We list below the maximum shift of a host atom and outward shift of the neighbours of 7 point defects in crystals that contain cadmium. None of these numbers is measured: all come from PBEsol calculations run in GPAW.

| crystal | crystal structure | defect | max. shift of a host atom (Å) | mean outward shift of neighbours (Å) |
|---|---|---|---|---|
| Li2CdGe | Heusler | Cd-on-Li antisite, cell of 32 atoms | 0.133 | 0.12 |
| ZnCdSeS | R3m | Zn vacancy, cell of 27 atoms | 0.176 | -0.09 |
| CdZnS2 | P3m1 | Cd vacancy (site 3 of 3), cell of 35 atoms | 0.247 | -0.21 |
| CdSe | zinc blende | Cd vacancy, cell of 31 atoms | 0.234 | -0.23 |
| Cd6SeS5 | P3m1 | S vacancy (site 1 of 5), cell of 35 atoms | 0.702 | -0.42 |
| MnCd4S5 | R3m | S vacancy (site 1 of 5), cell of 29 atoms | 0.681 | -0.42 |
| Cd2SeS | P3m1 | Se vacancy (site 3 of 3), cell of 35 atoms | 0.578 | -0.52 |

The maximum shift of a host atom ranges from 0.133 Å for the Cd-on-Li antisite in Li2CdGe up to 0.702 Å for the S vacancy in Cd6SeS5. If we compare two crystals, the one with the larger outward shift of the neighbours will in most cases have the smaller maximum shift of a host atom. The S vacancy in Cd6SeS5 and the Se vacancy in Cd2SeS go against the tendency. Although the outward shift of the neighbours of the S vacancy in Cd6SeS5 is larger (-0.42 Å versus -0.52 Å), its maximum shift of a host atom is larger than that of the Se vacancy in Cd2SeS (0.702 Å versus 0.578 Å).